This table covers 7 sheets that contain tin. Its columns hold the effective electron mass and mean nearest-neighbour distance, which we obtain from PBEsol calculations in VASP 6.6.1.

```
crystal,electron mass (mₑ),mean nearest-neighbour distance (Å)
Hf2SnSO5,0.426,2.13
GeSnS4,0.383,2.45
SnO2,0.352,2.10
GeSnSe2S2,0.333,2.50
Sn3Se4S2,0.326,2.64
CdSnSe2,0.308,2.63
MgSnSeS,0.206,2.54
```

Crystals with a larger effective electron mass mostly have a smaller mean nearest-neighbour distance. Sn3Se4S2 and MgSnSeS break the tendency. The effective electron mass is larger for Sn3Se4S2 (0.326 mₑ, against 0.206 mₑ), while the mean nearest-neighbour distance is larger for Sn3Se4S2 (2.64 Å, against 2.54 Å). Sn3Se4S2 has the largest mean nearest-neighbour distance in the table, 2.64 Å, and SnO2 has the smallest mean nearest-neighbour distance, 2.10 Å.